Calculations with PBE in VASP yield the minimum direct gap and electron affinity of the 12 films with (010) faces in the table.

| crystal | crystal structure | film | minimum direct gap (eV) | electron affinity (eV) |
|---|---|---|---|---|
| La2LuYO6(010) | Cm | 5.7 Å | 2.638 | 1.44 |
| Al4As3F3(010) | Cm | 4.0 Å | 2.463 | 3.55 |
| Ga2In3As5(010) | Cm | 4.2 Å | 1.650 | 3.66 |
| AlGa2InP4(010) | Cm | 4.0 Å | 2.111 | 3.67 |
| Ge4SnTe4S(010) | Cm | 4.2 Å | 0.964 | 3.90 |
| SnS(010) | Pnma | 8.0 Å | 1.147 | 3.99 |
| MgSiP2(010) | Pna2_1 | 8.1 Å | 1.673 | 4.00 |
| Al4AsP3(010) | Cm | 7.9 Å | 1.545 | 4.31 |
| AlTlAsP(010) | Pm | 14.6 Å | 0.719 | 4.36 |
| Al2GaInP4(010) | Cm | 9.9 Å | 1.392 | 4.37 |
| ZnSnAsP(010) | Cc | 12.3 Å | 0.718 | 4.43 |
| ZrTiS4(010) | P2_1/m | 5.6 Å | 0.620 | 5.57 |

- As a tendency, crystals whose electron affinity is larger have a smaller minimum direct gap.
- An exception is Al4AsP3(010): its electron affinity is larger than that of Ge4SnTe4S(010) (4.31 eV against 3.90 eV), yet its minimum direct gap is larger (1.545 eV against 0.964 eV).
- Of the crystals listed, La2LuYO6(010) has the largest minimum direct gap, at 2.638 eV, and ZrTiS4(010) the smallest minimum direct gap, at 0.620 eV.
- The 3 crystals that contain sulfur have a mean minimum direct gap of 0.910 eV, the others one of 1.657 eV.